The table below lists the mean nearest-neighbour distance and surface energy of 16 films with (010) faces that contain antimony. All values were calculated with PET-MAD-S 1.6 in UPET 0.3.1.

```
crystal,crystal structure,film,mean nearest-neighbour distance (Å),surface energy (J/m²)
CuSbSe2(010),Pnma,4.0 Å,2.41,0.2
GaAlSb2(010),Cm,4.4 Å,2.61,0.5
Sr2MgSb2(010),Cmc2_1,8.8 Å,3.01,0.7
In3SbAsP(010),Imm2,8.7 Å,2.62,0.5
GaIn2SbAs2(010),Imm2,19.3 Å,2.56,0.6
Ga5Sb2As3(010),Cm,6.3 Å,2.48,0.6
RuSb2(010),Pnnm,10.0 Å,2.59,1.2
In2SbAs(010),Cm,6.7 Å,2.68,0.5
BiSb(010),P2_1/m,6.7 Å,2.87,0.5
CaAgSb(010),Pnma,4.6 Å,2.85,0.8
CuSbS2(010),Pnma,3.8 Å,2.27,0.2
AlIn2Sb3(010),Imm2,6.8 Å,2.74,0.5
Al2SbP(010),Cm,6.2 Å,2.42,0.8
SrCaCd4Sb4(010),C2/m,4.7 Å,2.90,0.5
Bi2Sb2Te3Se3(010),Cm,6.3 Å,2.73,0.3
Sn2Sb2Se5(010),Cm,8.9 Å,2.71,0.2
```

The mean nearest-neighbour distance runs from 2.27 Å for CuSbS2(010) up to 3.01 Å for Sr2MgSb2(010). For this set of crystals, there is no clear link between the mean nearest-neighbour distance and the surface energy.